Computed band gaps for crystals that contain oxygen

For this table we took 14 crystals that contain oxygen and ran LDA calculations in the unnamed code to get their band gaps. The mean atomic mass column came from the formulas, not from the calculations.

| crystal | structure | mean atomic mass (u) | band gap (eV) |
|---|---|---|---|
| SrAgO3 | cubic perovskite | 49 | 0.00 |
| SrTaNO2 | I4/mcm | 63 | 0.79 |
| SrTaNO2 | Pmc2_1 | 63 | 1.00 |
| In2O3 | Ia-3 | 56 | 1.16 |
| HgO | P3_221 | 108 | 1.35 |
| MgIn2O4 | Imma | 45 | 1.51 |
| NbON | P2_1/c | 41 | 1.57 |
| LiTaO3 | Pnma | 47 | 2.79 |
| As2O3 | P2_1/c | 40 | 3.18 |
| ZrO2 | Pbca | 41 | 3.76 |
| SrHfO3 | I4/mcm | 63 | 4.06 |
| SiO2 | Cmcm | 20 | 5.42 |
| SiO2 | Ima2 | 20 | 5.67 |
| CO2 | Cmce | 15 | 6.47 |

There was a rough trend the other way round: a larger band gap tended to come with a lower mean atomic mass. One exception was SrHfO3 against MgIn2O4. SrHfO3 had the larger band gap (4.06 eV against 1.51 eV), yet its mean atomic mass was higher, 63 u against 45 u. For band gap, the range ran from 0.00 eV for SrAgO3 up to 6.47 eV for CO2. Among the 3 crystals that contain nitrogen, the average band gap was 1.12 eV, against 3.22 eV among all the others.